What the table holds is the mean nearest-neighbour distance and surface energy of 12 films with (11-20) faces that contain selenium, and every value comes from a PET-OMat-S calculation run in UPET 0.3.1.

```json
[
  {"crystal": "Be3CdSeS3(11-20)", "crystal structure": "R3m", "film": "3.6 Å", "mean nearest-neighbour distance (Å)": 2.09, "surface energy (J/m²)": 0.127},
  {"crystal": "Zn2SeS(11-20)", "crystal structure": "R3m", "film": "3.9 Å", "mean nearest-neighbour distance (Å)": 2.31, "surface energy (J/m²)": 0.255},
  {"crystal": "MgCdSeS(11-20)", "crystal structure": "P3m1", "film": "4.2 Å", "mean nearest-neighbour distance (Å)": 2.45, "surface energy (J/m²)": 0.311},
  {"crystal": "MgZnSe2(11-20)", "crystal structure": "P3m1", "film": "8.3 Å", "mean nearest-neighbour distance (Å)": 2.47, "surface energy (J/m²)": 0.312},
  {"crystal": "Cd5TeSeS3(11-20)", "crystal structure": "R3m", "film": "4.2 Å", "mean nearest-neighbour distance (Å)": 2.55, "surface energy (J/m²)": 0.204},
  {"crystal": "InHgPSe(11-20)", "crystal structure": "R3m", "film": "10.5 Å", "mean nearest-neighbour distance (Å)": 2.56, "surface energy (J/m²)": 0.323},
  {"crystal": "MgCd2Te2Se(11-20)", "crystal structure": "P3m1", "film": "9.1 Å", "mean nearest-neighbour distance (Å)": 2.69, "surface energy (J/m²)": 0.227},
  {"crystal": "CdPbTeSe(11-20)", "crystal structure": "R3m", "film": "8.7 Å", "mean nearest-neighbour distance (Å)": 2.71, "surface energy (J/m²)": 0.127},
  {"crystal": "MgPbSe2(11-20)", "crystal structure": "R-3m", "film": "6.1 Å", "mean nearest-neighbour distance (Å)": 2.74, "surface energy (J/m²)": 0.535},
  {"crystal": "CdSe(11-20)", "crystal structure": "NiAs type", "film": "8.1 Å", "mean nearest-neighbour distance (Å)": 2.78, "surface energy (J/m²)": 0.051},
  {"crystal": "Pb2SeS(11-20)", "crystal structure": "R-3m", "film": "8.6 Å", "mean nearest-neighbour distance (Å)": 2.80, "surface energy (J/m²)": 0.238},
  {"crystal": "Pb5TeSeS3(11-20)", "crystal structure": "R3m", "film": "8.6 Å", "mean nearest-neighbour distance (Å)": 2.82, "surface energy (J/m²)": 0.214}
]
```

Here the surface energy doesn't say much about the mean nearest-neighbour distance, and the two don't line up in any clear way. Of all the crystals here, Pb5TeSeS3(11-20) gives the largest mean nearest-neighbour distance, 2.82 Å, and Be3CdSeS3(11-20) the smallest mean nearest-neighbour distance, 2.09 Å.